## Crystals of space group P312 that contain oxygen: density, lattice parameter a and effective electron mass

Below are the density, lattice parameter a and effective electron mass of 7 crystals of space group P312 that contain oxygen. We calculated them with PBE, using Quantum ESPRESSO. Unlike the other values, the mean atomic mass is simply worked out from the formula.

```
crystal,density (g/cm³),a (Å),electron mass (mₑ),mean atomic mass (u)
HgSbAsO6,7.1,5.16,0.172,55
PbSbAsO6,6.4,5.20,0.366,56
ScGaCu2O4,5.2,5.42,0.594,38
SrMoGeO6,4.7,5.15,0.808,39
LiNiIO6,4.6,4.99,2.641,32
LiNiBrO6,4.2,4.82,1.688,27
LiNiClO6,3.7,4.68,2.677,22
```

- On the whole, a crystal with a larger effective electron mass has a lower density. This is a tendency, not a law.
- LiNiIO6 and LiNiBrO6 break the pattern. With 2.641 mₑ against 1.688 mₑ, LiNiIO6 has the larger effective electron mass. Its density of 4.6 g/cm³ is higher than the 4.2 g/cm³ of LiNiBrO6.
- Down one group the effective electron mass follows no single direction: LiNiClO6 2.677 mₑ, LiNiBrO6 1.688 mₑ, LiNiIO6 2.641 mₑ.

As a rule, PBE gives slightly large volumes. The densities are then slightly too low.